# Crystals that contain nickel, computed densities of states near the Fermi level

Calculations with LDA in CP2K were carried out for 9 crystals that contain nickel. The table gives the resulting densities of states near the Fermi level. All calculations start from geometries relaxed with PBEsol. The mean atomic mass listed in the table is not a calculated result. It follows directly from the chemical formula.

```
crystal	structure	mean atomic mass (u)	DOS within 0.2 eV of the Fermi level (states/eV per atom)
YNi2Si2	I4/mmm	52.49	0.61
Ni2P	P-62m	49.45	0.61
La2NiSnO6	P4/mmm	55.12	0.15
CoNiSiGe	P2_1	54.59	0.45
Cr3Fe3Ni2O2	P-4m2	47.29	1.47
Al3CoNi2	P4/mmm	42.88	0.49
LaNiO3	R-3c	49.12	0.39
CoNiB2	Pmn2_1	34.81	0.46
NiCuSi2	Pmn2_1	44.60	0.40
```

Comparing the mean atomic mass with the density of states near the Fermi level across the table reveals no clear pattern. Of the crystals in the table, Cr3Fe3Ni2O2 has the highest density of states near the Fermi level (1.47 states/eV per atom) and La2NiSnO6 the lowest (0.15 states/eV per atom).

It should be recorded that these results do not show which of the crystals can actually be prepared. Some are known only from calculation.